**Effective hole mass and Young's modulus in crystals that contain zinc**

Using SIESTA and PBE, I worked out the effective hole mass and Young's modulus of 13 crystals that contain zinc. The results are gathered in the table.

| crystal | structure | hole mass (mₑ) | Young's modulus (GPa) |
|---|---|---|---|
| MgZnRh4O8 | F-43m | 2.4 | 138.61 |
| Zn4SeS3 | P-43m | 0.3 | 74.47 |
| Mg3Zn2CdSe6 | P3m1 | 0.5 | 47.80 |
| MgHf2ZnO6 | R3 | 1.7 | 214.65 |
| MgZn2CdO4 | P3m1 | 0.7 | 93.01 |
| Zn3CdO4 | P-43m | 0.3 | 107.10 |
| ZnBeS2 | P3m1 | 0.6 | 106.97 |
| MgZnAl4Se8 | F-43m | 0.6 | 75.74 |
| MgZnCd2Te4 | Cm | 0.2 | 37.62 |
| HfZnO3 | R3c | 2.4 | 216.96 |
| Zn3Te2Se | P6_3mc | 0.2 | 59.01 |
| CaZnO2 | P-6m2 | 1.2 | 100.44 |
| MgZnSe2 | R3m | 0.3 | 48.03 |

The effective hole mass and the Young's modulus largely move in step: the larger the one, the higher the other, as a rule. The rule does not hold for MgZnAl4Se8 compared with Zn3CdO4. Its effective hole mass is larger (0.6 mₑ versus 0.3 mₑ), but its Young's modulus is lower (75.74 GPa versus 107.10 GPa).